Distance to the site's neighbours, substitution energy and change in volume per atom across a set of silver-doped crystals

Each row of the table is one of 6 silver-doped crystals, and the columns give the distance to the site's neighbours, substitution energy and change in volume per atom. These numbers were not measured but calculated, with SevenNet-0+D3(BJ) in SevenNet 0.13.0.

| crystal | crystal structure | defect | mean distance to neighbours (Å) | substitution energy (eV) | change in volume (%) |
|---|---|---|---|---|---|
| SiO2 | I4_1/amd | Ag-doped, cell of 30 atoms | 2.0404 | 11.53 | 8.33 |
| MgZnSi2O6 | R3 | Ag-doped, cell of 40 atoms | 2.1249 | 3.52 | 2.10 |
| MgO | rock salt | Ag-doped, cell of 32 atoms | 2.2483 | 6.23 | 2.86 |
| ZnSnP2 | I-42d | Ag-doped, cell of 32 atoms | 2.4607 | 2.50 | -0.46 |
| CuInS2 | I-42d | Ag-doped, cell of 32 atoms | 2.4846 | 1.61 | -0.22 |
| Mg7ZnS8 | Cmmm | Ag-doped, cell of 48 atoms | 2.6610 | 3.21 | 0.85 |

Comparing any two crystals in the table, the one with the larger distance to the site's neighbours will usually have the lower substitution energy. This is a general pattern rather than a rule without exceptions. One exception is given by Ag-doped MgO and Ag-doped MgZnSi2O6, with values of distance to the site's neighbours of 2.2483 Å and 2.1249 Å and values of substitution energy of 6.23 eV and 3.52 eV. Here the crystal with the larger distance to the site's neighbours, Ag-doped MgO, has the higher substitution energy. Of all the crystals in the table, Ag-doped Mg7ZnS8 has the largest distance to the site's neighbours, at 2.6610 Å, and Ag-doped SiO2 has the smallest distance to the site's neighbours, at 2.0404 Å. The 3 crystals that contain oxygen have a mean distance to the site's neighbours of 2.1379 Å, while the rest have a mean of 2.5354 Å.

All defects in this section are neutral. Their energies refer to atoms being exchanged with the pure elements.